This table collects calculated effective hole mass, formation energy and minimum direct gap for 10 crystals that contain tungsten. The calculations were carried out in GPAW with PBE+D3(BJ). The column for mean atomic mass follows from the formula alone and did not need any calculation.

```
crystal,hole mass (mₑ),mean atomic mass (u),formation energy (eV/atom),minimum direct gap (eV)
W2TeSe3 (P2_1/m),1.0,122.03,-0.4268,0.99
W2TeSe3 (Pmc2_1),0.9,122.03,-0.4288,0.98
WMoSe4 (Cc),0.9,99.28,-0.6231,0.99
W2TeS3 (Pmn2_1),0.8,98.58,-0.7230,1.16
WSeS (R3m),0.7,98.29,-0.7581,1.81
WMo2Se6 (Cm),0.9,94.40,-0.6431,1.36
W2MoTeS5 (Cm),0.8,83.50,-0.8202,1.47
Cu2WSe2S2 (Cmm2),0.7,76.14,-0.3378,1.49
WMoS4 (Pmmn),0.7,68.01,-0.9940,1.44
WMo3S8 (Pmm2),0.7,60.68,-1.0064,1.40
```

WSeS comes out with the largest minimum direct gap in the table, 1.81 eV, whilst W2TeSe3 (Pmc2_1) has the smallest minimum direct gap, 0.98 eV. In most cases a larger effective hole mass goes with a smaller minimum direct gap. One exception concerns W2MoTeS5 and WMo3S8. The effective hole mass is larger for W2MoTeS5 (0.8 mₑ) than for WMo3S8 (0.7 mₑ), while the minimum direct gap of W2MoTeS5, at 1.47 eV, is larger than that of WMo3S8, at 1.40 eV. The 6 crystals that contain sulfur have a mean minimum direct gap of 1.46 eV, whereas the others have a mean of 1.08 eV.